### Densities of states near the Fermi level of crystals of space group P-6m2 that contain sulfur

For 11 crystals of space group P-6m2 that contain sulfur, the densities of states near the Fermi level were calculated with r2SCAN. The program used was VASP 6.6.1. The table below shows the results. The crystal structures were relaxed beforehand with a different method, PBEsol. Only the mean atomic mass does not come from the calculations. It is computed from the formula.

| crystal | mean atomic mass (u) | DOS within 0.2 eV of the Fermi level (states/eV per atom) |
|---|---|---|
| Mg3CuS4 | 33.09 | 0.14 |
| Sc2CuSO3 | 33.36 | 0.31 |
| BaNa4CS | 39.05 | 0.27 |
| Sc2PdSO3 | 39.48 | 0.47 |
| CsLi2CuS2 | 45.74 | 0.13 |
| InPS2 | 52.48 | 0.28 |
| CsLaTi2S6 | 55.99 | 0.21 |
| Cu4TeSeS2 | 65.61 | 0.68 |
| CoSbTe2S2 | 83.34 | 0.52 |
| ZnPbS2 | 84.17 | 0.10 |
| InBiS2 | 96.98 | 0.18 |

The density of states near the Fermi level is highest for Cu4TeSeS2, at 0.68 states/eV per atom, and lowest for ZnPbS2, at 0.10 states/eV per atom. There is no clear trend linking the mean atomic mass to the density of states near the Fermi level in this set of crystals. Whether each of these crystals can be made is not something this kind of calculation can tell. Some of them exist only on paper.